**Calculated mean nearest-neighbour distance, ionisation energy, band gap and electron affinity of films with (110) faces that contain tellurium**

This table gives calculated mean nearest-neighbour distance, ionisation energy, band gap and electron affinity for 15 films with (110) faces that contain tellurium. The calculations used PBEsol and were run in Quantum ESPRESSO 7.5.

```
crystal       crystal structure                     film  mean nearest-neighbour distance (Å)  ionisation energy (eV)  band gap (eV)  electron affinity (eV)
BaTe(110)             rock salt                    4.9 Å                                3.281                     4.4           2.29                    2.15
SrTe(110)             rock salt                    7.0 Å                                3.254                     3.8           0.96                    2.83
CaTe(110)                     –   9 Å, Ca at the surface                                3.046                     4.4           1.50                    2.94
ZnTe(110)           zinc blende                    4.3 Å                                2.560                     5.4           2.32                    3.04
BaCaTe2(110)                  –  10 Å, Ca at the surface                                3.179                     4.7           1.50                    3.15
ZnCdTe2(110)              I-42d                    8.9 Å                                2.645                     5.2           1.60                    3.64
CdTe(110)           zinc blende                    9.1 Å                                2.772                     5.3           1.41                    3.87
SnPbTe2(110)             P4/mmm                    9.6 Å                                3.084                     4.1           0.24                    3.87
HgCdTe2(110)             Pmc2_1                    4.0 Å                                2.757                     5.2           1.30                    3.88
CaMgTe2(110)                  –   9 Å, Mg at the surface                                2.906                     5.1           0.92                    4.18
Pb2TeSe(110)             Pmc2_1                   15.9 Å                                2.977                     4.5           0.26                    4.25
BeTe(110)           zinc blende                    5.9 Å                                2.382                     5.4           1.04                    4.40
HgTe(110)           zinc blende                   11.5 Å                                2.777                     4.8           0.36                    4.45
InCuTe2(110)              I-42d                    6.5 Å                                2.581                     4.8           0.23                    4.62
BaCdTe2(110)                  –  10 Å, Cd at the surface                                3.058                     5.7           0.40                    5.31
```

The band gap mostly goes down as the electron affinity goes up. Compare BeTe(110) and SnPbTe2(110). The electron affinity is 4.40 eV for BeTe(110) and 3.87 eV for SnPbTe2(110), so BeTe(110) has the larger electron affinity. Still, its band gap of 1.04 eV is larger than the 0.24 eV of SnPbTe2(110). ZnCdTe2(110) and SrTe(110) break the pattern too. With 3.64 eV, ZnCdTe2(110) has the larger electron affinity of the two, while SrTe(110) has 2.83 eV. Even so, ZnCdTe2(110) has the larger band gap: 1.60 eV, compared with 0.96 eV for SrTe(110).